Crystals of space group P6_3/mmc compared by band gaps

The table below lists the band gaps of 8 crystals of space group P6_3/mmc, as calculated with TPSS in Quantum ESPRESSO 7.5. Prior to these calculations, all structures were relaxed with r2SCAN. The mean atomic mass given in the table is not a result of the calculations but follows directly from the formula.

| crystal | mean atomic mass (u) | band gap (eV) |
|---|---|---|
| YOs2 | 156.5 | 0.00 |
| WB2 | 68.5 | 0.00 |
| TaB2 | 67.5 | 0.00 |
| K3P | 37.1 | 0.35 |
| YAlO3 | 32.8 | 3.86 |
| Si | 28.1 | 0.55 |
| NaS | 27.5 | 1.48 |
| C | 12.0 | 3.35 |

A larger band gap is, for the most part, accompanied by a lower mean atomic mass. YAlO3 departs from this tendency. Its band gap is larger than that of NaS (3.86 eV against 1.48 eV), yet its mean atomic mass is higher (32.8 u against 27.5 u).